Here are maximum atomic spin moments for 8 crystals of space group P4/mmm that contain iron. None of these are measured. They were calculated with LDA (VWN) in FLEUR MaX-R8.1. The atomic positions and cells were first relaxed with PBE. Mean atomic mass comes from the formula alone. No calculation is needed.

\begin{tabular}{lrr}
\hline
crystal & mean atomic mass (u) & max. spin moment of an atom (μB) \\
\hline
Fe3Co2Pt & 80 & 2.794 \\
Fe3Co2Pd & 65 & 2.821 \\
Fe3Co2Ni & 57 & 2.729 \\
Al2Fe & 37 & 0.838 \\
MnFe2Pt9 & 160 & 3.661 \\
FePt3 & 160 & 3.247 \\
Fe2CoNi & 57 & 2.551 \\
Fe8Co7Ni & 57 & 2.754 \\
\hline
\end{tabular}

- Compare mean atomic mass and maximum atomic spin moment. In most cases, the crystal with the higher mean atomic mass also has the larger maximum atomic spin moment.
- The tendency does not hold for Fe3Co2Pt and Fe3Co2Pd. The mean atomic mass is 80 u for Fe3Co2Pt and 65 u for Fe3Co2Pd. The maximum atomic spin moment is 2.794 μB for Fe3Co2Pt and 2.821 μB for Fe3Co2Pd, so smaller for Fe3Co2Pt.
- The mean maximum atomic spin moment is 3.234 μB for the 3 crystals that contain platinum, and 2.339 μB for the others.